This table collects calculated mean nearest-neighbour distance and Young's modulus for 7 crystals that contain caesium. The calculations were carried out in UPET 0.3.1 with PET-OMat-S+D3(BJ).

```
crystal      structure  mean nearest-neighbour distance (Å)  Young's modulus (GPa)
Cs5Sr2Bi3       I4/mmm                               3.7666                   19.2
CsRbPb2Cl6      Pmn2_1                               2.9546                   21.0
Cs3BrCl2          Immm                               3.4940                   15.7
Cs2BrCl           R-3m                               3.5355                   14.7
Cs5Sr2Sb3       I4/mmm                               3.7042                   21.7
Cs2SnBr6         Fm-3m                               2.9169                   14.4
Cs2Ca2Br5Cl     I4/mmm                               3.0231                   31.8
```

The mean nearest-neighbour distance is largest for Cs5Sr2Bi3, at 3.7666 Å, and smallest for Cs2SnBr6, at 2.9169 Å. No clear trend links the mean nearest-neighbour distance to the Young's modulus in this set of results.